**Calculated values of Poisson's ratio and heat capacity at 300 K for crystals of space group Fmmm**

Calculations with PET-OMAD-S, carried out in UPET 0.3.1, gave the Poisson's ratio and heat capacity at 300 K of 7 crystals of space group Fmmm shown in the table.

```
crystal   Poisson's ratio  isobaric heat capacity at 300 K (J/(K·mol of atoms))
CaPd2P2              0.31                                                    24
BaAl4                0.27                                                    24
SrGa4                0.36                                                    25
LaCu2Si2             0.25                                                    23
TaMo2                0.35                                                    24
CaCu2Si2             0.23                                                    23
TaW2                 0.34                                                    24
```

With 0.36, SrGa4 showed the highest Poisson's ratio of all entries. At the other end, the Poisson's ratio of CaCu2Si2 was 0.23. On the whole, the Poisson's ratio and the heat capacity at 300 K rose together: crystals whose Poisson's ratio was higher mostly also had a higher heat capacity at 300 K.